**Calculated formation energy and band gap of crystals of space group C2/c**

The following table contains the formation energy and band gap of 8 crystals of space group C2/c. None of the values are measured. They were obtained from calculations with PBE in CP2K 2026.2. While the other quantities were calculated, the mean atomic mass is obtained simply from the formula.

| crystal | mean atomic mass (u) | formation energy (eV/atom) | band gap (eV) |
|---|---|---|---|
| Hf3NbN4 | 85.6 | -1.6923 | 0.00 |
| NbAg3O4 | 60.1 | -1.1623 | 1.12 |
| Ag3PO4 | 52.3 | -1.0584 | 0.44 |
| KNiS2 | 40.5 | -0.6389 | 0.00 |
| InCuSi2O6 | 33.1 | -1.9256 | 1.18 |
| GaCuSi2O6 | 28.5 | -2.0377 | 1.88 |
| AlCuSi2O6 | 24.3 | -2.3482 | 2.55 |
| NaLiC2 | 13.5 | 0.0635 | 3.54 |

The band gap decreases steadily along the series AlCuSi2O6 2.55 eV, GaCuSi2O6 1.88 eV, InCuSi2O6 1.18 eV, in which one element is replaced by the next one down its group. A higher mean atomic mass usually goes together with a smaller band gap in this table. Not every pair follows this rule. With 60.1 u against 40.5 u, NbAg3O4 has a higher mean atomic mass than KNiS2, but its band gap is larger: 1.12 eV compared with 0.00 eV.